## Worked example: effective electron mass, effective hole mass and band gap of crystals that contain phosphorus

Here we look at 7 crystals that contain phosphorus. Their effective electron mass, effective hole mass and band gap were calculated with r2SCAN, using VASP, and are collected in the table. The atomic positions and cell shapes come from an earlier relaxation with rev-vdW-DF2. Keep in mind that the mean atomic mass needs no calculation of this kind, since the formula alone fixes it.

```
crystal   structure  electron mass (mₑ)  hole mass (mₑ)  mean atomic mass (u)  band gap (eV)
AgPO3           R3m                0.45             3.0                    37           1.68
NaPO3           R3m                0.58             2.2                    20           3.36
In2PCl        P-6m2                0.88             1.3                    74           0.88
Ga2PCl        P-6m2                0.83             1.0                    51           1.11
InPO3           R3m                0.21             1.0                    39           1.37
AlB5P2N4       P3m1                0.80             0.5                    17           0.90
Cd2PI          P3m1                0.12             0.2                    96           0.43
```

The largest band gap in the table is that of NaPO3, at 3.36 eV. At the other end stands Cd2PI, with 0.43 eV. As a rule, the band gap and the effective hole mass rise together here, although the rule need not hold for every pair. A case that runs against it is Ga2PCl, whose band gap of 1.11 eV exceeds the 0.88 eV of In2PCl, while its effective hole mass of 1.0 mₑ is smaller than the value for In2PCl, 1.3 mₑ. Of the crystals in the table, 3 contain oxygen. Their mean band gap is 2.14 eV, compared with 0.83 eV for all the others.